For 7 crystals of space group P4/mmm, the table gives the basal-plane phonon-limited resistivity at 300 K, c-axis Drude plasma energy and minimum optical phonon frequency. These values come from calculations with r2SCAN, carried out in the unnamed plane-wave code.

```
crystal	basal-plane phonon-limited resistivity at 300 K (μΩ cm)	c-axis Drude plasma energy (eV)	min. optical phonon at Γ (cm⁻¹)
TiAl	15	4.58	278.26
InAg2Au	6	7.99	67.81
TiAlW2	33	6.77	131.54
PdPt	9	7.44	145.11
TaW2Mo	4	6.92	150.04
ZrHfCN	14	6.63	184.59
CuW	13	5.47	157.85
```

As a rule, though not a strict one, the crystals with a higher c-axis Drude plasma energy are those with a lower minimum optical phonon frequency. One exception is PdPt compared with TiAlW2. Although the c-axis Drude plasma energy of PdPt is higher, at 7.44 eV against 6.77 eV, its minimum optical phonon frequency of 145.11 cm⁻¹ is higher than the 131.54 cm⁻¹ of TiAlW2. The highest minimum optical phonon frequency in the table belongs to TiAl, at 278.26 cm⁻¹, and the lowest to InAg2Au, at 67.81 cm⁻¹.